**Band gap, onset of strong absorption and reflectance at 589 nm of crystals that contain sulfur**

What follows is a table of 8 crystals that contain sulfur. The band gap, onset of strong absorption and reflectance at 589 nm given for each were calculated in VASP with TASK. The crystal structures had been relaxed beforehand with another method, r2SCAN.

```
crystal     structure  band gap (eV)  onset of absorption above 10 per μm (eV)  reflectance at 589 nm (%)
CuSiAsS           R3m          0.737                                      2.38                       29.1
CuSiBiS           R3m          0.734                                      2.00                       35.3
Cu2HgGeS4       I-42m          0.681                                      1.91                       28.6
Mg2Zn3TeS4        R3m          1.657                                      4.74                       13.4
Ga2S3              Cc          3.240                                      4.37                       15.7
In2S3              Cc          3.023                                      3.83                       15.5
LaSO             Cmce          2.291                                      4.31                       14.7
ZnCu2GeS4         I-4          1.435                                      2.11                       28.5
```

Of all the crystals in the table, CuSiBiS has the highest reflectance at 589 nm, 35.3 %, and Mg2Zn3TeS4 the lowest, 13.4 %. On the whole, the onset of strong absorption is lower where the reflectance at 589 nm is higher. This is a tendency, not a strict law. Compare CuSiAsS with Cu2HgGeS4. The reflectance at 589 nm is 29.1 % for CuSiAsS and 28.6 % for Cu2HgGeS4, so that of CuSiAsS is higher. Even so, the onset of strong absorption of CuSiAsS, 2.38 eV, is higher than that of Cu2HgGeS4, 1.91 eV. It should be kept in mind that such calculations say nothing about whether each of these crystals can actually be made. Some of them exist only on paper.